Films that contain palladium: calculated work function and surface energy

Calculated values of the work function and surface energy are reported here for 13 films that contain palladium. All calculations were carried out in VASP 6.6.1 at the PBE level.

```
crystal            crystal structure    film  work function (eV)  surface energy (J/m²)
InPd2Sb(100)                    Pmma  10.5 Å               4.350                  0.487
In3Ag2Au3Pd4(010)               Imm2   6.3 Å               4.402                  0.929
PdRuSi4(11-20)                  R-3m   6.0 Å               4.640                  1.149
NiPdGe(100)                   P4/nmm   9.1 Å               4.611                  1.433
PdPtGe2(010)                  Pmc2_1  12.5 Å               4.725                  1.498
TiPdGe(10-10)                  P-62m  15.4 Å               4.413                  1.693
Hf3CoPd2Ge3(010)                Amm2   5.9 Å               3.643                  1.985
Fe3CoNiPd(010)                  Amm2   5.6 Å               4.631                  2.093
Ga3Pd7(010)                     C2/m   8.2 Å               4.630                  1.365
Hf4CdPd(100)                    C2/m  11.8 Å               3.941                  2.657
PdSn(010)                       Pnma   4.0 Å               4.550                  0.832
Au2Pd(001)                    I4/mmm  18.1 Å               5.213                  0.962
Ti2PdPtSi2(100)               Pmn2_1   7.6 Å               4.489                  2.196
```

In this set, the work function and the surface energy appear to be unrelated. A clear difference in surface energy is found between PdRuSi4(11-20) (1.149 J/m²) and Fe3CoNiPd(010) (2.093 J/m²), despite a nearly identical work function of 4.640 eV and 4.631 eV. The work function ranges from 3.643 eV for Hf3CoPd2Ge3(010) to 5.213 eV for Au2Pd(001).